Crystals that contain nitrogen compared by mean nearest-neighbour distance and density

Using VASP 6.6.1 at the PBE level, the mean nearest-neighbour distance and density were obtained for 7 crystals that contain nitrogen. They are listed below.

| crystal | structure | mean nearest-neighbour distance (Å) | density (g/cm³) |
|---|---|---|---|
| Hf2CrMoN4 | P4mm | 2.14 | 10.822 |
| ZrHf3Ti2N6 | Pm | 2.20 | 10.026 |
| CdGeN2 | P3m1 | 1.95 | 6.294 |
| Cs2LiMnC6N6 | Fm-3m | 1.62 | 2.608 |
| Al4GaIn3N8 | P1 | 1.96 | 5.200 |
| Al2Ga4SbN5 | P3m1 | 2.01 | 5.120 |
| ZrHfSi2N4O2 | P1 | 1.78 | 4.743 |

Of all the entries, ZrHf3Ti2N6 has the largest mean nearest-neighbour distance, at 2.20 Å. The smallest is that of Cs2LiMnC6N6, at 1.62 Å. There is a general tendency for the mean nearest-neighbour distance to increase with the density. Compare CdGeN2 with Al2Ga4SbN5: the density is 6.294 g/cm³ and 5.120 g/cm³ respectively, so CdGeN2 has the higher density, yet its mean nearest-neighbour distance is smaller (1.95 Å against 2.01 Å).